### Table of computed density of states near the Fermi level and maximum atomic spin moment for crystals that contain copper

Below we give the density of states near the Fermi level and maximum atomic spin moment for 11 crystals that contain copper, as calculated with PBE in the unnamed code.

| crystal | structure | DOS within 0.2 eV of the Fermi level (states/eV per atom) | max. spin moment of an atom (μB) |
|---|---|---|---|
| CuSnO3 | R-3 | 0.870 | 0.579 |
| Cd3CuO4 | C2/m | 0.249 | 0.565 |
| Co2Cu3 | R-3m | 0.861 | 1.664 |
| NiCuAuPt | Pmm2 | 1.025 | 0.627 |
| ErCuAs2 | P4/nmm | 1.713 | 2.586 |
| FeCuAuPt | Pmm2 | 0.697 | 3.092 |
| Fe3CoCuPd | Amm2 | 0.700 | 2.834 |
| CrCuAs | P-62m | 0.458 | 3.461 |
| MgCuO2 | Pmn2_1 | 0.667 | 0.528 |
| FeCuTeO | P3m1 | 0.771 | 3.179 |
| Cu2AgF4 | Cmmm | 0.511 | 0.392 |

We find no clear trend linking the density of states near the Fermi level to the maximum atomic spin moment across these crystals. The table spans density of states near the Fermi level values between 0.249 states/eV per atom, for Cd3CuO4, and 1.713 states/eV per atom, for ErCuAs2.